**Computed formation energy, density of states near the Fermi level and volume per atom of crystals that contain ruthenium**

This table holds the formation energy, density of states near the Fermi level and volume per atom that I calculated for 10 crystals that contain ruthenium. The calculations were done with r2SCAN+rVV10 in the unnamed plane-wave code.

```
crystal	structure	formation energy (eV/atom)	DOS within 0.2 eV of the Fermi level (states/eV per atom)	volume per atom (Å³)
TiTaRu2	P2/m	-0.198	0.747	15.5
RuWN	P4/nmm	-0.118	0.666	11.4
CoRu2	P-62m	0.201	1.148	12.3
Al3NiCuRu	Amm2	-0.382	0.495	12.9
Al3NiRu2	P4/mmm	-0.719	0.529	12.7
Al2CoRu	P4/mmm	-0.614	0.450	12.3
Ni3RuSi4	R3	-0.514	0.304	11.5
TaCo2Ru	P4/mmm	-0.112	0.880	12.6
TiRuGe	P-62m	-0.692	0.558	14.8
AlRu5	P-6m2	-0.123	0.700	13.5
```

- Crystals with a higher formation energy mostly have a higher density of states near the Fermi level as well.
- An exception is Ni3RuSi4: its formation energy (−0.514 eV/atom) is higher than that of Al3NiRu2 (−0.719 eV/atom), yet its density of states near the Fermi level (0.304 states/eV per atom) is lower than that of Al3NiRu2 (0.529 states/eV per atom).
- I find the highest density of states near the Fermi level for CoRu2 (1.148 states/eV per atom) and the lowest for Ni3RuSi4 (0.304 states/eV per atom).
- Averaged over the 3 crystals that contain nickel, the density of states near the Fermi level is 0.443 states/eV per atom, against 0.736 states/eV per atom for the remaining ones.